## Surface energy and work function computed for films that contain gold

Calculations with PBE in CP2K yielded the surface energy and work function of 15 films that contain gold, which are listed below.

| crystal | crystal structure | film | surface energy (J/m²) | work function (eV) |
|---|---|---|---|---|
| K5AuSb2(10-10) | R-3m | 6.9 Å | 0.3 | 2.5 |
| AuPtSn8(010) | C222 | 17.6 Å | 0.4 | 4.1 |
| AlAu(010) | P2_1/m | 8.7 Å | 1.1 | 4.2 |
| InAuSn(11-20) | P3m1 | 9.4 Å | 0.5 | 4.3 |
| LiAuSn(11-20) | P6_3/mmc | 7.1 Å | 0.7 | 4.3 |
| Ag3Au(11-20) | R-3m | 7.4 Å | 0.9 | 4.4 |
| Li2Au5(110) | C2/m | 8.0 Å | 1.0 | 4.5 |
| CuAu(010) | C2/m | 9.6 Å | 1.1 | 4.7 |
| AgAu(11-20) | R-3m | 4.4 Å | 1.0 | 4.8 |
| InAuPdPt(110) | Pmm2 | 9.5 Å | 0.9 | 4.9 |
| CrAuS2(11-20) | R-3m | 5.3 Å | 0.7 | 5.1 |
| Ni2AuIr(110) | Pmmm | 8.7 Å | 1.6 | 5.3 |
| Au3Pd(100) | C2/m | 9.4 Å | 1.0 | 5.3 |
| AuPd(110) | P4/nmm | 4.0 Å | 1.3 | 5.3 |
| AuPt(110) | P4/mmm | 12.1 Å | 1.4 | 5.6 |

The surface energy ranges from 0.3 J/m² for K5AuSb2(10-10) to 1.6 J/m² for Ni2AuIr(110). Crystals with a higher surface energy tend to have a larger work function as well. Not all crystals follow this pattern. The surface energy is higher for AlAu(010) (1.1 J/m²) than for CrAuS2(11-20) (0.7 J/m²), whereas the work function of AlAu(010) (4.2 eV) is smaller than that of CrAuS2(11-20) (5.1 eV). Those 3 crystals that contain tin show a mean surface energy of 0.5 J/m², whereas the others show 1.0 J/m².